Distance to the site's neighbours, change in volume per atom and substitution energy of iron-doped crystals that contain nickel

Using SevenNet with SevenNet-l3i5, the distance to the site's neighbours, change in volume per atom and substitution energy were calculated for 9 iron-doped crystals that contain nickel. The table shows the results.

\begin{tabular}{lrrrrr}
\hline
crystal & crystal structure & defect & mean distance to neighbours (Å) & change in volume (\%) & substitution energy (eV) \\
\hline
Co2Ni3Si10 & Immm & Fe-doped, cell of 30 atoms & 2.3326 & -0.6 & -0.51 \\
CoNi3Si8 & P4/mmm & Fe-doped, cell of 48 atoms & 2.3380 & -0.4 & -0.63 \\
Ni & fcc & Fe-doped, cell of 27 atoms & 2.4767 & 0.1 & -0.41 \\
Co3NiB2 & Cmmm & Fe-doped, cell of 36 atoms & 2.4819 & 0.1 & -0.19 \\
Ti3Ni13 & P-6m2 & Fe-doped, cell of 48 atoms & 2.5264 & 0.0 & 0.63 \\
MnNi6Pt & Fm-3m & Fe-doped, cell of 32 atoms & 2.5293 & -0.1 & -0.11 \\
Al6CoNi & P-6m2 & Fe-doped, cell of 32 atoms & 2.5895 & -0.6 & -0.23 \\
AlNi & R-3m & Fe-doped, +1.6\% biaxial strain in the (0001) plane, cell of 32 atoms & 2.6343 & -0.1 & 0.43 \\
Ni4CuAuSn2 & R-3m & Fe-doped, cell of 32 atoms & 2.8331 & 0.1 & 0.77 \\
\hline
\end{tabular}

- For the distance to the site's neighbours, the extremes are Fe-doped Ni4CuAuSn2 at 2.8331 Å and Fe-doped Co2Ni3Si10 at 2.3326 Å.
- On the whole, the substitution energy is higher where the distance to the site's neighbours is larger.
- Against this tendency, Fe-doped Al6CoNi has a larger distance to the site's neighbours than Fe-doped Ti3Ni13 (2.5895 Å against 2.5264 Å) and still a lower substitution energy (−0.23 eV against 0.63 eV).
- Averaged over the 4 crystals that contain cobalt, the distance to the site's neighbours is 2.4355 Å, compared with 2.6000 Å for the rest.

The defects are neutral, and their energies are for atoms exchanged with the pure elements.